The table below lists the density and lattice parameter a of 13 crystals with the cubic Laves structure, all calculated with PBEsol in VASP 6.6.1.

```json
[
  {"crystal": "Fe2Ni", "density (g/cm³)": 8.5, "a (Å)": 6.4356},
  {"crystal": "TaFe2", "density (g/cm³)": 12.9, "a (Å)": 6.7018},
  {"crystal": "Ir2W", "density (g/cm³)": 20.6, "a (Å)": 7.1507},
  {"crystal": "ZrV2", "density (g/cm³)": 6.7, "a (Å)": 7.2567},
  {"crystal": "GdRu2", "density (g/cm³)": 11.5, "a (Å)": 7.4695},
  {"crystal": "ThOs2", "density (g/cm³)": 18.2, "a (Å)": 7.6414},
  {"crystal": "HfTa2", "density (g/cm³)": 15.4, "a (Å)": 7.7455},
  {"crystal": "EuAl2", "density (g/cm³)": 5.4, "a (Å)": 7.9483},
  {"crystal": "NaAs2", "density (g/cm³)": 4.5, "a (Å)": 7.9832},
  {"crystal": "Mg2Zr", "density (g/cm³)": 3.6, "a (Å)": 8.0218},
  {"crystal": "NaCd2", "density (g/cm³)": 5.8, "a (Å)": 8.2997},
  {"crystal": "LuMg2", "density (g/cm³)": 5.1, "a (Å)": 8.3490},
  {"crystal": "CeMg2", "density (g/cm³)": 4.1, "a (Å)": 8.4978}
]
```

Crystals with a higher density tend to have a smaller lattice parameter a, though this is not a strict rule. An example that breaks the trend is ThOs2, which has a higher density than Fe2Ni (18.2 g/cm³ and 8.5 g/cm³) but a lattice parameter a that is larger (7.6414 Å and 6.4356 Å).

Ir2W has the highest density in the table, at 20.6 g/cm³, and Mg2Zr has the lowest density, at 3.6 g/cm³. If we split the table into the 3 crystals that contain magnesium and the rest, the mean density comes out at 4.3 g/cm³ and 10.9 g/cm³ respectively.